This table collects the volume per atom and density of 12 crystals of space group I-4 that contain selenium. The values come from PET-OMat-S calculations carried out in UPET. Unlike the other columns, the mean atomic mass requires no calculation, only the formula.

```
crystal      volume per atom (Å³)  mean atomic mass (u)  density (g/cm³)
Al4SeC2S                    16.12                  30.4              3.1
MnGaCu2Se4                  22.43                  71.0              5.3
NiCu2SnSe4                  22.64                  77.5              5.7
ZnCu2PbSe4                  24.61                  89.4              6.0
ZnAl2Se4                    24.86                  62.2              4.2
GaInCuAgSe4                 25.56                  84.0              5.5
Cu2GePbSe4                  26.05                  90.4              5.8
LiIn2CuSe4                  26.07                  77.0              4.9
CaLa4ZnSe8                  26.44                  92.3              5.8
LiLaW2Se8                   27.84                  95.4              5.7
CdAg2SnSe4                  28.98                  95.3              5.5
Ag2GePbSe4                  29.71                 101.4              5.7
```

A higher density generally goes with a higher mean atomic mass. ZnCu2PbSe4 and LiLaW2Se8 depart from this. ZnCu2PbSe4 has the higher density (6.0 g/cm³ against 5.7 g/cm³), yet its mean atomic mass is lower (89.4 u against 95.4 u). The lower density of LiLaW2Se8 follows from the room its atoms occupy, 27.84 Å³ per atom against 24.61 Å³ for ZnCu2PbSe4. This outweighs their greater mass, since density is mean atomic mass divided by volume per atom. For the 3 entries that contain lead, the mean density comes to 5.8 g/cm³. For the rest it is 5.1 g/cm³. Whether each of these crystals can be synthesised is not established by such calculations. Some of them exist only on paper.